Listed below are 6 point defects in crystals that contain germanium together with their outward shift of the neighbours, gap between filled and empty levels, maximum atomic spin moment and maximum shift of a host atom. These values were obtained from PBE calculations in GPAW.

```
crystal      crystal structure                                                     defect  mean outward shift of neighbours (Å)  gap between filled and empty levels (eV)  max. spin moment of an atom (μB)  max. shift of a host atom (Å)
Ge2SiN4                  I-42d                               Si vacancy, cell of 27 atoms                                 0.066                                     0.181                             0.261                           0.13
Si2GeN4                     Cc                  N vacancy (site 1 of 4), cell of 27 atoms                                -0.072                                     0.107                             0.137                           0.35
Ge2N2O                  Cmc2_1                                N vacancy, cell of 29 atoms                                -0.096                                     0.191                             0.110                           0.27
GeSb2Te2Se2                  –  Ge-on-Sb antisite (next to 6 Te), sheet, cell of 28 atoms                                -0.064                                     0.000                             0.088                           0.26
SiGe3                   P6_3mc       Ge vacancy (next to 1 Ge and 3 Si), cell of 31 atoms                                -0.144                                     0.000                             0.010                           0.53
SiGe7                      R3m                               Si vacancy, cell of 31 atoms                                -0.153                                     0.000                             0.004                           0.52
```

A mean gap between filled and empty levels of 0.160 eV is obtained for the 3 crystals that contain nitrogen, against 0.000 eV for all others. A tendency is apparent: where the gap between filled and empty levels is larger, the maximum atomic spin moment is usually larger as well. The tendency is not followed by the N vacancy in Ge2N2O and the Si vacancy in Ge2SiN4. Here the N vacancy in Ge2N2O has the larger gap between filled and empty levels, 0.191 eV compared with 0.181 eV, while its maximum atomic spin moment of 0.110 μB is smaller than the value of 0.261 μB for the Si vacancy in Ge2SiN4.